Effective electron mass and band gap in crystals that contain titanium, calculated values

WC calculations in SIESTA 5.4.2 supply the effective electron mass and band gap for the 6 crystals that contain titanium of this table. The crystal structures were relaxed with PBEsol beforehand.

| crystal | structure | electron mass (mₑ) | band gap (eV) |
|---|---|---|---|
| TiNi2O4 | spinel | 2.579 | 0.74 |
| HfTi2GeO8 | I-4m2 | 0.844 | 1.54 |
| Ba3ZrTi2O9 | P4/mmm | 0.617 | 1.75 |
| SrHfTiPbO6 | Pmmm | 0.671 | 2.25 |
| La2Ti2O7 | Cmc2_1 | 1.384 | 2.76 |
| ZrHfTi2O8 | Pm | 1.559 | 2.82 |

No clear link between the effective electron mass and the band gap appears in these data. The band gap ranges from 0.74 eV for TiNi2O4 to 2.82 eV for ZrHfTi2O8.